Computed values of maximum zone-centre phonon frequency without LO shift, transverse speed of sound and elastic constant C44 for crystals of space group P-43m

The table lists the maximum zone-centre phonon frequency without LO shift, transverse speed of sound and elastic constant C44 of 7 crystals of space group P-43m, calculated with PBE in VASP.

```
crystal	max. phonon at Γ, no LO shift (cm⁻¹)	transverse speed of sound (km/s)	C44 (GPa)
Y2Mg3As4	302	2.12	12.38
Mg4TeSe3	307	2.13	21.63
Al4AsP3	415	4.12	58.26
Y3GaN4	563	2.61	48.75
Al4PN3	578	5.36	114.17
Sc3GaN4	612	3.47	68.94
GaB3P4	698	5.70	126.34
```

A higher maximum zone-centre phonon frequency without LO shift is, for the most part, accompanied by a higher elastic constant C44. Y3GaN4 and Al4AsP3 go against this tendency: Y3GaN4 has the higher maximum zone-centre phonon frequency without LO shift of the two (563 cm⁻¹ against 415 cm⁻¹), yet its elastic constant C44, 48.75 GPa, is lower than that of Al4AsP3, 58.26 GPa. With 698 cm⁻¹, GaB3P4 has the highest maximum zone-centre phonon frequency without LO shift of all, while the maximum zone-centre phonon frequency without LO shift of Y2Mg3As4, 302 cm⁻¹, is the lowest in the table. Averaged over the 3 crystals that contain gallium, the maximum zone-centre phonon frequency without LO shift is 624 cm⁻¹. Over the remaining crystals it is 400 cm⁻¹.